Effective hole mass and mean nearest-neighbour distance in crystals that contain phosphorus

This table covers 18 crystals that contain phosphorus. It shows effective hole mass and mean nearest-neighbour distance. Each value is a PBE result from VASP 6.6.1.

```
crystal         structure  hole mass (mₑ)  mean nearest-neighbour distance (Å)
Ga2B3P2N3              Cm           0.366                                 1.73
B4SbAs2P            P-42m           0.245                                 2.06
Li5PO               F-43m           0.307                                 2.07
AlGaBP3            C222_1           0.315                                 2.13
Al2GaP2N            I-4m2           0.252                                 2.18
ScAl2BP4             P3m1           0.503                                 2.25
Ag5PS4Cl2            Amm2           1.425                                 2.35
Al4AsP3                Pm           0.229                                 2.35
Al4GaP5             I-4m2           0.319                                 2.38
Al4Ga3InAs2P6          Cm           0.245                                 2.41
Al3AsP2             I-4m2           0.307                                 2.41
Al3Ga2As3P2           R3m           0.210                                 2.43
Al3In2As3P2            Cm           0.203                                 2.45
Al8In2Sb2As3P5         Cm           0.337                                 2.45
Al2Ga6As7P             Cm           0.106                                 2.46
Ga8As7P                Cm           0.055                                 2.46
Al3GaSbAs2P          Amm2           0.161                                 2.46
AlIn5AsP5              P1           0.172                                 2.50
```

AlIn5AsP5 has the largest mean nearest-neighbour distance in the table, at 2.50 Å. Ga2B3P2N3 has the smallest mean nearest-neighbour distance, at 1.73 Å. Mean nearest-neighbour distance and effective hole mass tend to move in opposite directions. Where the mean nearest-neighbour distance is larger, the effective hole mass is mostly smaller. One exception is Al8In2Sb2As3P5 compared with B4SbAs2P. The mean nearest-neighbour distance of Al8In2Sb2As3P5 is larger (2.45 Å against 2.06 Å). Its effective hole mass, 0.337 mₑ, is still larger than the 0.245 mₑ of B4SbAs2P. Another case goes against the trend. Compare Ag5PS4Cl2 with Li5PO. For mean nearest-neighbour distance, Ag5PS4Cl2 leads with 2.35 Å, while Li5PO has 2.07 Å. For effective hole mass, the order does not follow: Ag5PS4Cl2 has 1.425 mₑ, Li5PO has 0.307 mₑ, so the value for Ag5PS4Cl2 is larger.